Using GPAW 26.7.0 at the r2SCAN level, we calculated the defect formation energy and density of states near the Fermi level of 8 point defects in crystals that contain silicon. The table summarizes the results.

| crystal | crystal structure | defect | defect formation energy (eV) | DOS within 0.4 eV of the Fermi level (states/eV per atom) |
|---|---|---|---|---|
| Si2GeC | P3m1 | Si-on-Ge antisite (site 2 of 2), cell of 32 atoms | -0.31 | 0.12 |
| TaWSi4 | Cmmm | Si-on-W antisite, cell of 36 atoms | 4.25 | 0.21 |
| Hf3TaSi8 | C222 | Ta-on-Hf antisite (next to 4 Hf and 10 Si), cell of 24 atoms | 0.23 | 0.23 |
| CoNi2Si6 | I4/mmm | Si-on-Co antisite, cell of 36 atoms | 4.34 | 0.24 |
| TaSi2 | P6_222 | C interstitial, cell of 28 atoms | 3.60 | 0.27 |
| Ta5Si3 | I4/mcm | Ta vacancy (4-fold site), cell of 31 atoms | 1.69 | 0.34 |
| ZrHfTa2Si4 | Pmm2 | Ta-on-Zr antisite, cell of 32 atoms | 0.27 | 0.42 |
| Ti5V3Si8 | Cmmm | Ti vacancy (site 1 of 3), cell of 31 atoms | 1.54 | 0.63 |

The density of states near the Fermi level and the defect formation energy show no clear relation in this table. Each defect is neutral. The reference for exchanged atoms is the corresponding pure element.